## Films that contain oxygen: surface energy and ionisation energy

We calculated surface energy and ionisation energy for 7 films that contain oxygen. All values come from r2SCAN+D3(BJ)-ATM calculations carried out in the unnamed code.

```
crystal        crystal structure    film  surface energy (J/m²)  ionisation energy (eV)
BiVO4(100)              I4_1/amd  11.0 Å                   0.48                   7.636
La2O3(0001)                P-3m1  18.6 Å                   0.94                   5.702
Ba2ZrO4(100)              I4/mmm   8.3 Å                   1.06                   3.914
LiTaO3(11-20)                R3c   5.2 Å                   1.35                   6.606
ScVO4(001)                I4_1/a   5.3 Å                   0.81                   8.178
GaCuO2(10-10)           P6_3/mmc  10.5 Å                   1.05                   5.035
Y2O3(11-20)                P-3m1   9.2 Å                   1.78                   4.343
```

The highest ionisation energy in the table belongs to ScVO4(001) (8.178 eV), the lowest to Ba2ZrO4(100) (3.914 eV). There is a general tendency for a higher ionisation energy to go with a lower surface energy. A departure from this pattern is seen for LiTaO3(11-20) and GaCuO2(10-10). Their ionisation energies are 6.606 eV and 5.035 eV, so LiTaO3(11-20) has the higher ionisation energy, but the surface energies are 1.35 J/m² and 1.05 J/m², so the surface energy of LiTaO3(11-20) is higher.